## Outward shift of the neighbours, defect formation energy and density of states near the Fermi level for point defects in crystals that contain tungsten

Listed here are 12 point defects in crystals that contain tungsten with their outward shift of the neighbours, defect formation energy and density of states near the Fermi level. I obtained every value from PBE calculations run in VASP.

```
crystal    crystal structure                                                              defect  mean outward shift of neighbours (Å)  defect formation energy (eV)  DOS within 0.4 eV of the Fermi level (states/eV per atom)
W3MoSi8                 Cmmm                    Mo-on-W antisite (site 1 of 2), cell of 36 atoms                                  0.00                        −0.471                                                        0.1
TaAl10W                 P312                   Ta-on-Al antisite (site 2 of 5), cell of 36 atoms                                  0.02                        −0.365                                                        0.3
WSiC2                 P6_3mc                  C vacancy (next to 1 Si and 3 W), cell of 31 atoms                                  0.05                        −0.065                                                        0.4
VWN2                P6_3/mmc                                         W vacancy, cell of 31 atoms                                  0.00                         0.535                                                        0.3
WMo7N8                    Cm                          Mo vacancy (site 3 of 5), cell of 31 atoms                                 −0.01                         0.800                                                        0.5
Al5CuWMo              P4/mmm          Mo-on-Al antisite (next to 8 Al and 4 W), cell of 32 atoms                                  0.00                         1.291                                                        0.3
NbWSi4                  C2/m     W-on-Si antisite (next to 2 Nb, 5 Si and 3 W), cell of 36 atoms                                  0.03                         2.659                                                        0.3
TaW3Si8                 C2/m                          Si vacancy (site 2 of 4), cell of 35 atoms                                  0.00                         2.708                                                        0.3
WMoSi2Ge2               P4mm                                        Mo vacancy, cell of 23 atoms                                 −0.03                         3.044                                                        0.2
WP2                   Cmc2_1                           P vacancy (4-fold site), cell of 35 atoms                                 −0.27                         3.117                                                        0.3
WSi2                  I4/mmm  W vacancy, +1% biaxial strain in the (001) plane, cell of 26 atoms                                 −0.02                         3.246                                                        0.2
Ir3WO8                  Immm                           O vacancy (site 3 of 3), cell of 23 atoms                                 −0.08                         3.935                                                        0.5
```

The defect formation energy ranges from −0.471 eV for the Mo-on-W antisite in W3MoSi8 to 3.935 eV for the O vacancy in Ir3WO8. As a rule, a higher defect formation energy goes with a smaller outward shift of the neighbours here, with some exceptions. The W-on-Si antisite in NbWSi4 and the Mo-on-W antisite in W3MoSi8 go against this: the W-on-Si antisite in NbWSi4 has the higher defect formation energy of the two (2.659 eV against −0.471 eV), yet its outward shift of the neighbours is larger (0.03 Å against 0.00 Å).

The defect energies are for neutral defects, with atoms exchanged with the pure elements.